Consider 6 crystals of four elements. For each of them, volume per atom and density of states near the Fermi level were calculated with PBE, using CP2K, and the results are collected in the table.

```json
[
  {"crystal": "LiNiSO", "structure": "P3m1", "volume per atom (Å³)": 11.7, "DOS within 0.2 eV of the Fermi level (states/eV per atom)": 0.589},
  {"crystal": "TiNiPt2Si4", "structure": "Pm", "volume per atom (Å³)": 14.8, "DOS within 0.2 eV of the Fermi level (states/eV per atom)": 0.563},
  {"crystal": "KYPt2As2", "structure": "Pmm2", "volume per atom (Å³)": 22.5, "DOS within 0.2 eV of the Fermi level (states/eV per atom)": 0.490},
  {"crystal": "SrCaTa2O6", "structure": "Amm2", "volume per atom (Å³)": 12.5, "DOS within 0.2 eV of the Fermi level (states/eV per atom)": 0.251},
  {"crystal": "In4Sb2PN", "structure": "R3m", "volume per atom (Å³)": 28.6, "DOS within 0.2 eV of the Fermi level (states/eV per atom)": 0.203},
  {"crystal": "Al2InBAs4", "structure": "P3m1", "volume per atom (Å³)": 22.7, "DOS within 0.2 eV of the Fermi level (states/eV per atom)": 0.058}
]
```

At the top of the range stands LiNiSO, with a density of states near the Fermi level of 0.589 states/eV per atom. At the bottom stands Al2InBAs4, with 0.058 states/eV per atom. Volume per atom and density of states near the Fermi level tend to move in opposite directions here, a larger volume per atom mostly coming with a lower density of states near the Fermi level. Compare TiNiPt2Si4 with SrCaTa2O6. With 14.8 Å³ against 12.5 Å³, TiNiPt2Si4 has the larger volume per atom, and still its density of states near the Fermi level is higher: 0.563 states/eV per atom against 0.251 states/eV per atom.

These calculations say nothing about whether each crystal can be made, and some are known only on paper.